Calculated maximum zone-centre phonon frequency without LO shift, lattice parameter a and minimum optical phonon frequency are given for 11 crystals of space group C2/m. The calculations were done with CHGNet 0.3.0 in the chgnet package.

| crystal | max. phonon at Γ, no LO shift (cm⁻¹) | a (Å) | min. optical phonon at Γ (cm⁻¹) |
|---|---|---|---|
| HfV3O8 | 668.4 | 9.1567 | -126.73 |
| WAs2 | 215.2 | 9.2777 | 73.08 |
| Ti2NbVO8 | 740.5 | 9.4068 | -103.87 |
| HfTi2NbO8 | 614.8 | 9.5170 | -29.58 |
| ZrTi2NbO8 | 591.9 | 9.5472 | -83.81 |
| Ta2CoO6 | 804.6 | 9.8885 | -157.62 |
| Li2TiCoO4 | 518.0 | 9.9125 | 74.78 |
| Na2FeCoF6 | 396.9 | 10.3042 | 51.03 |
| Mn4ZnO8 | 505.3 | 10.3750 | 38.38 |
| Na2MnFeF6 | 348.4 | 10.4253 | 40.95 |
| Si | 421.9 | 13.9696 | 124.70 |

A tendency is seen between maximum zone-centre phonon frequency without LO shift and minimum optical phonon frequency. Where the maximum zone-centre phonon frequency without LO shift is higher, the minimum optical phonon frequency is mostly lower. One exception is Li2TiCoO4 compared with Na2MnFeF6: Li2TiCoO4 has the higher maximum zone-centre phonon frequency without LO shift of the two (518.0 cm⁻¹ against 348.4 cm⁻¹), yet its minimum optical phonon frequency is higher (74.78 cm⁻¹ against 40.95 cm⁻¹). A further exception is given by Si and WAs2. The maximum zone-centre phonon frequency without LO shift of Si is higher, 421.9 cm⁻¹ compared with 215.2 cm⁻¹. Its minimum optical phonon frequency, however, is higher: 124.70 cm⁻¹ for Si, 73.08 cm⁻¹ for WAs2. At the top of the range in maximum zone-centre phonon frequency without LO shift stands Ta2CoO6, with 804.6 cm⁻¹. At the bottom stands WAs2, with 215.2 cm⁻¹. Some phonon frequencies in the table are listed as negative. These are imaginary frequencies, and they show that the structure is unstable in this form.